**Calculated minimum optical phonon frequency and mean nearest-neighbour distance of crystals of two elements**

Listed below are the minimum optical phonon frequency and mean nearest-neighbour distance of 17 crystals of two elements. None of the values is taken from experiment: each was calculated with PBE, with VASP 6.6.1 used for the runs.

| crystal | min. optical phonon at Γ (cm⁻¹) | mean nearest-neighbour distance (Å) |
|---|---|---|
| CuSi3 (P-6m2) | -94.10 | 2.631 |
| ZnSb2 (Pa-3) | 31.51 | 2.793 |
| La2O3 (P6/mmm) | 61.67 | 2.465 |
| SnS2 (I-42d) | 64.87 | 2.432 |
| TaSe4 (P4/mcc) | 89.69 | 2.614 |
| ZnAg3 (Cu3Au type) | 93.99 | 2.890 |
| Ga2O3 (C2/m) | 104.88 | 1.890 |
| PdS (P4_2/mmc) | 108.75 | 2.344 |
| Si7Ge (Pmm2) | 111.43 | 2.372 |
| Fe3Sn (Cu3Au type) | 119.92 | 2.695 |
| Ta2B (CdI2 type) | 121.77 | 2.255 |
| Nb3Ag (Cu3Au type) | 132.97 | 2.946 |
| MgPb (P4/mmm) | 135.31 | 3.252 |
| Ge5C3 (P-43m) | 138.63 | 2.104 |
| Ta2Ni (antifluorite) | 152.20 | 2.576 |
| BaLi2 (P6/mmm) | 164.90 | 3.317 |
| NbAl3 (I4/mmm) | 167.64 | 2.724 |

No clear relation between the minimum optical phonon frequency and the mean nearest-neighbour distance can be seen in this table.

Imaginary phonon frequencies are listed in the table as negative numbers. Where one appears, the structure cannot be regarded as stable in the form considered.